### Crystals that contain oxygen: effective hole mass, effective electron mass and minimum direct gap

Here are effective hole mass, effective electron mass and minimum direct gap for 6 crystals that contain oxygen. All values come from vdW-DF-cx calculations run in SIESTA. The crystal structures were relaxed beforehand with HSE06.

| crystal | structure | hole mass (mₑ) | electron mass (mₑ) | minimum direct gap (eV) |
|---|---|---|---|---|
| CaSn2O5 | C2/c | 2.197 | 0.3 | 1.669 |
| TiO2 | Pnma | 1.696 | 2.3 | 2.679 |
| La2MgTiO6 | R-3 | 1.099 | 2.1 | 3.433 |
| CaPb2O5 | C2/c | 1.635 | 0.2 | 0.481 |
| La2MgHfO6 | R-3 | 1.082 | 2.4 | 4.539 |
| La2MgSiO6 | R-3 | 1.826 | 1.0 | 4.196 |

The minimum direct gap runs from 0.481 eV for CaPb2O5 up to 4.539 eV for La2MgHfO6. There is a general tendency for a larger effective electron mass to come with a larger minimum direct gap. Compare TiO2 with La2MgSiO6: effective electron mass is 2.3 mₑ and 1.0 mₑ, minimum direct gap is 2.679 eV and 4.196 eV. So TiO2 has the larger effective electron mass but the smaller minimum direct gap. Splitting the table: the 3 crystals that contain lanthanum average 4.056 eV in minimum direct gap, the rest 1.610 eV.